The values in the following table are the minimum optical phonon frequency, Young's modulus and elastic constant C33 of 12 crystals that contain scandium. I obtained them from MACE-MPA-0+D3(BJ) calculations carried out in MACE.

```
crystal            min. optical phonon at Γ (cm⁻¹)  Young's modulus (GPa)  C33 (GPa)
LuSc2AlO6 (P-6m2)                             -121                    178        243
LaSc2BiO6 (R3)                                  93                    155        117
ScAlO3 (P6_3/mmc)                              134                    268        284
Sc3In2N5 (R-3m)                                 79                    294        326
Y2Sc4InN7 (I4mm)                                86                    331        344
LaScAl2O6 (R3)                                 154                    272        305
ScBiSeO2 (I4mm)                                 65                     53        112
ScBiTe2S (R3m)                                  42                     49         53
ScInO3 (R32)                                   152                    184        230
MgSc2SiO6 (P-6m2)                              -63                    131        267
YSc4N5 (R-3m)                                  118                    375        425
YScAl2N4 (R-3m)                                117                    334        501
```

Of the crystals listed, YSc4N5 has the highest Young's modulus, 375 GPa, and ScBiTe2S the lowest, 49 GPa. I see a general tendency for the elastic constant C33 to be higher in crystals whose Young's modulus is higher. ScInO3 has a higher Young's modulus than MgSc2SiO6 (184 GPa against 131 GPa), yet its elastic constant C33 is lower: 230 GPa against 267 GPa. I compared the 3 crystals that contain bismuth with the remainder. Their mean Young's modulus is 86 GPa, that of the others 263 GPa. The phonon frequencies below follow the usual convention: an imaginary frequency is printed as a negative number. A single negative value is enough to show that this form of the structure is not stable.